**Calculated volume per atom and density of crystals of three elements**

For a first look at crystals of three elements, the table shows the volume per atom and density of 12 of them, as calculated with PET-OMat-S in UPET. The mean atomic mass in the table is not a result of the calculations. It follows directly from the chemical formula.

```
crystal	mean atomic mass (u)	volume per atom (Å³)	density (g/cm³)
FeNi9Pt2 (Cmmm)	81	11.76	11.5
Al2CoCu (I4/mmm)	44	12.39	5.9
Hf2Nb4C5 (C2)	72	12.79	9.3
Ni3RuSi8 (Cmmm)	42	13.80	5.0
V6SiSn (Pm-3)	57	14.18	6.6
MgCd3O4 (P3m1)	53	15.87	5.6
Mg2HgSe3 (P-3m1)	81	22.34	6.0
PbAs2S4 (Pnma)	69	23.84	4.8
Ga2TeS (Fmmm)	75	25.94	4.8
SrCaN (P2/m)	47	27.08	2.9
SiGeSn2 (R3m)	85	29.00	4.8
In5Sb3As2 (I-4m2)	109	33.69	5.4
```

The volume per atom runs from 11.76 Å³ for FeNi9Pt2 up to 33.69 Å³ for In5Sb3As2. As a general tendency, the volume per atom is smaller where the density is higher.

Mg2HgSe3 and Ni3RuSi8 go against this. With 6.0 g/cm³, Mg2HgSe3 has the higher density (for Ni3RuSi8 it is 5.0 g/cm³), but the volume per atom of Mg2HgSe3, 22.34 Å³, is larger than that of Ni3RuSi8, 13.80 Å³. The atoms in Mg2HgSe3 weigh 81 u on average, while those in Ni3RuSi8 weigh 42 u. This difference in mass is why Mg2HgSe3 is denser, even with its larger volume per atom. Al2CoCu and Mg2HgSe3 have nearly the same density (5.9 g/cm³ and 6.0 g/cm³), but clearly different values of the volume per atom: 12.39 Å³ and 22.34 Å³.